## Bulk modulus, density, minimum optical phonon frequency and mean nearest-neighbour distance of crystals that contain hafnium

The table lists the bulk modulus, density, minimum optical phonon frequency and mean nearest-neighbour distance of 10 crystals that contain hafnium. All values were calculated with HSE06 in the unnamed code.

```json
[
  {"crystal": "HfTa2SiC4 (P3m1)", "bulk modulus (GPa)": 195.4, "density (g/cm³)": 9.5, "min. optical phonon at Γ (cm⁻¹)": 65.14, "mean nearest-neighbour distance (Å)": 2.010},
  {"crystal": "HfMoSi2C4 (P3m1)", "bulk modulus (GPa)": 201.2, "density (g/cm³)": 6.5, "min. optical phonon at Γ (cm⁻¹)": 64.84, "mean nearest-neighbour distance (Å)": 1.945},
  {"crystal": "HfTaSi (P4/nmm)", "bulk modulus (GPa)": 175.1, "density (g/cm³)": 12.1, "min. optical phonon at Γ (cm⁻¹)": 103.12, "mean nearest-neighbour distance (Å)": 2.720},
  {"crystal": "MgHfN2 (P3m1)", "bulk modulus (GPa)": 184.7, "density (g/cm³)": 7.7, "min. optical phonon at Γ (cm⁻¹)": 146.15, "mean nearest-neighbour distance (Å)": 2.074},
  {"crystal": "Hf2AlN (R-3m)", "bulk modulus (GPa)": 160.2, "density (g/cm³)": 10.5, "min. optical phonon at Γ (cm⁻¹)": 102.44, "mean nearest-neighbour distance (Å)": 2.415},
  {"crystal": "MgHfF6 (R-3)", "bulk modulus (GPa)": 72.3, "density (g/cm³)": 4.1, "min. optical phonon at Γ (cm⁻¹)": 31.10, "mean nearest-neighbour distance (Å)": 1.989},
  {"crystal": "HfTiO4 (I4_1md)", "bulk modulus (GPa)": 228.6, "density (g/cm³)": 7.0, "min. optical phonon at Γ (cm⁻¹)": 21.56, "mean nearest-neighbour distance (Å)": 1.961},
  {"crystal": "HfTaGe (I4/mmm)", "bulk modulus (GPa)": 168.9, "density (g/cm³)": 13.1, "min. optical phonon at Γ (cm⁻¹)": 96.46, "mean nearest-neighbour distance (Å)": 2.757},
  {"crystal": "HfTi2C3 (Immm)", "bulk modulus (GPa)": 261.0, "density (g/cm³)": 7.9, "min. optical phonon at Γ (cm⁻¹)": 209.78, "mean nearest-neighbour distance (Å)": 2.180},
  {"crystal": "HfNb3CN3 (Pm-3m)", "bulk modulus (GPa)": 324.1, "density (g/cm³)": 9.7, "min. optical phonon at Γ (cm⁻¹)": 135.09, "mean nearest-neighbour distance (Å)": 2.217}
]
```

The density ranges from 4.1 g/cm³ for MgHfF6 to 13.1 g/cm³ for HfTaGe. Crystals with a higher density mostly have a larger mean nearest-neighbour distance as well. This is a tendency, not a strict rule. One exception is HfTa2SiC4 compared with MgHfN2: HfTa2SiC4 has the higher density of the two (9.5 g/cm³ against 7.7 g/cm³), yet its mean nearest-neighbour distance is smaller (2.010 Å against 2.074 Å). Averaged over the 3 crystals that contain tantalum, the density is 11.6 g/cm³. Averaged over the others, it is 7.6 g/cm³.